Calculated minimum direct gap, ionisation energy, mean nearest-neighbour distance and surface energy of films that contain barium

The following table gives the minimum direct gap, ionisation energy, mean nearest-neighbour distance and surface energy of 9 films that contain barium, as calculated in Quantum ESPRESSO with PBE.

| crystal | crystal structure | film | minimum direct gap (eV) | ionisation energy (eV) | mean nearest-neighbour distance (Å) | surface energy (J/m²) |
|---|---|---|---|---|---|---|
| BaCuP(11-20) | P6_3/mmc | 8.5 Å | 0.53 | 2.90 | 2.5692 | 0.63 |
| Ba2TiO4(001) | I4/mmm | 20.2 Å | 1.97 | 3.22 | 2.2212 | 0.34 |
| Ba2LaNbO6(010) | C2/m | 12.3 Å | 2.51 | 4.97 | 2.1754 | 0.91 |
| BaBrCl(100) | P4/nmm | 12.3 Å | 4.75 | 7.27 | 3.1089 | 0.17 |
| Ba2PdO3(010) | Immm | 4.1 Å | 0.90 | 3.01 | 2.2016 | 0.64 |
| Ba2HfO4(001) | I4/mmm | 20.4 Å | 2.93 | 3.71 | 2.2725 | 0.50 |
| Ba2ZnMoO6(110) | Fm-3m | 5.8 Å | 2.27 | 5.28 | 2.0692 | 0.65 |
| Ba2TaBiO6(010) | C2/m | 9.1 Å | 1.04 | 4.50 | 2.1492 | 0.81 |
| Ba2YNbO6(110) | Fm-3m | 12.0 Å | 2.49 | 5.24 | 2.1689 | 1.16 |

The surface energy and the mean nearest-neighbour distance mostly move in opposite directions. A crystal with a higher surface energy usually has a smaller mean nearest-neighbour distance. Comparing BaCuP(11-20) with Ba2TiO4(001) shows an exception. The surface energy of BaCuP(11-20) is higher (0.63 J/m² against 0.34 J/m²), while its mean nearest-neighbour distance is larger (2.5692 Å against 2.2212 Å). Of the crystals in the table, Ba2YNbO6(110) has the highest surface energy, at 1.16 J/m², and BaBrCl(100) has the lowest, at 0.17 J/m².